**Calculated gap between filled and empty levels and maximum atomic spin moment of point defects in crystals that contain magnesium**

For 9 point defects in crystals that contain magnesium we computed the gap between filled and empty levels and maximum atomic spin moment at the r2SCAN level in the unnamed plane-wave code. The results are given in the following table. The geometries come from an earlier relaxation with PBE.

| crystal | crystal structure | defect | gap between filled and empty levels (eV) | max. spin moment of an atom (μB) |
|---|---|---|---|---|
| ScAlMgO4 | R3m | Zn-doped, cell of 28 atoms | 0.051 | 0.235 |
| MgZnCd4Te6 | Cm | Sb-doped, cell of 36 atoms | 0.623 | 0.347 |
| MgZn3O4 | Cm | Mn-doped, cell of 32 atoms | 0.338 | 3.970 |
| MgZn2O3 | Cmc2_1 | Zn vacancy (site 1 of 2), cell of 23 atoms | 0.000 | 0.419 |
| MgZnSe2 | P3m1 | Zn vacancy, cell of 35 atoms | 0.000 | 0.232 |
| MgZnSn4O10 | Amm2 | In-doped, cell of 48 atoms | 0.000 | 0.142 |
| Ca2Mg4AsN3 | Cm | As vacancy, cell of 49 atoms | 0.251 | 0.031 |
| MgZnO2 | Cm | Mg vacancy (site 3 of 4), cell of 31 atoms | 0.042 | 0.439 |
| Mg4Te3S | P3m1 | H interstitial, cell of 33 atoms | 1.027 | 0.361 |

The 5 crystals that contain oxygen have a mean gap between filled and empty levels of 0.086 eV, compared with 0.475 eV for the others. The maximum atomic spin moment does not follow the gap between filled and empty levels in any obvious way here.